The volume per atom and density of 8 crystals that contain antimony were calculated with PET-MAD-S 1.6+D3(BJ) by means of UPET. The values are reported in the table below.

```
crystal        structure  volume per atom (Å³)  density (g/cm³)
Al2B3Sb5           I-4m2                 22.01             5.25
Sb2S3               Pnma                 24.51             4.60
Bi2Sb2Te2SeS3         Pm                 28.30             6.41
In2Sb2Te3Se3          Cm                 28.78             6.31
BiSb2AsTe5Se          Cm                 31.33             6.60
AlGaIn2Sb4         P-42m                 31.49             5.36
BiSbTe2Se             Pm                 32.09             6.88
Bi3SbTe6             R3m                 34.45             7.30
```

As a rule, though not without exceptions, the crystals with the higher densities are also those with the larger volumes per atom. The tendency does not hold for Bi2Sb2Te2SeS3 and AlGaIn2Sb4. Here Bi2Sb2Te2SeS3 has the higher density (6.41 g/cm³, against 5.36 g/cm³ for AlGaIn2Sb4), but its volume per atom, 28.30 Å³, is smaller than the 31.49 Å³ found for AlGaIn2Sb4.

The density of a crystal is the mean atomic mass divided by the volume per atom. With the mass in u and the volume in Å³, the quotient is multiplied by 1.6605 to obtain the density in g/cm³. When the 5 crystals that contain tellurium are taken separately, their volumes per atom average 30.99 Å³. The other crystals average 26.00 Å³.